For 8 crystals that contain tellurium, the densities of states near the Fermi level given here come from LDA calculations run in FLEUR. The geometries were relaxed with rVV10 prior to these calculations. Mean atomic masses are taken from the formulas, not from the calculations.

| crystal | structure | mean atomic mass (u) | DOS within 0.2 eV of the Fermi level (states/eV per atom) |
|---|---|---|---|
| GeBi2Te2Se2 | R-3m | 129 | 0.1 |
| CdSnTeSe | R3m | 109 | 0.2 |
| GeTe | zinc blende | 100 | 0.2 |
| Ga2Te2Se | R-3m | 95 | 0.4 |
| MoTe2 | CdI2 type | 117 | 0.4 |
| ZrWTe2S2 | P-6m2 | 99 | 0.6 |
| TiWTe2S2 | P-6m2 | 92 | 0.7 |
| TiTeS | P-6m2 | 69 | 0.8 |

Crystals with a higher density of states near the Fermi level mostly have a lower mean atomic mass, though not without exception. Compare MoTe2 with GeTe: the density of states near the Fermi level is 0.4 states/eV per atom against 0.2 states/eV per atom, while the mean atomic mass is 117 u against 100 u, so the mean atomic mass of MoTe2 is higher despite its higher density of states near the Fermi level. The mean density of states near the Fermi level is 0.7 states/eV per atom for the 3 crystals that contain sulfur and 0.3 states/eV per atom for all others. The density of states near the Fermi level ranges from 0.1 states/eV per atom for GeBi2Te2Se2 to 0.8 states/eV per atom for TiTeS.